## A table of mean nearest-neighbour distance and surface energy for films with (11-20) faces that contain nitrogen

Calculated values of mean nearest-neighbour distance and surface energy for 9 films with (11-20) faces that contain nitrogen are collected in the table. All calculations used PET-MAD-S 1.6 and were run in UPET.

```
crystal,crystal structure,film,mean nearest-neighbour distance (Å),surface energy (J/m²)
GaAgBrN(11-20),R3m,6.7 Å,2.12,0.4
HfTiN2(11-20),P-6m2,4.5 Å,2.01,2.9
HfTiCN(11-20),R3m,9.4 Å,2.09,3.5
MgGeN2(11-20),R3m,8.0 Å,1.85,1.4
Li4IN(11-20),R-3m,3.9 Å,2.07,0.2
Ca2NCl(11-20),R-3m,5.4 Å,2.42,1.1
InN(11-20),wurtzite,3.5 Å,2.05,1.3
AlInSbN(11-20),R3m,3.8 Å,2.07,0.3
B4PN3(11-20),P3m1,4.0 Å,1.54,1.0
```

No crystal in the table exceeds Ca2NCl(11-20) in mean nearest-neighbour distance, at 2.42 Å, and none falls below B4PN3(11-20), at 1.54 Å. The surface energy and the mean nearest-neighbour distance show no clear relation in this table.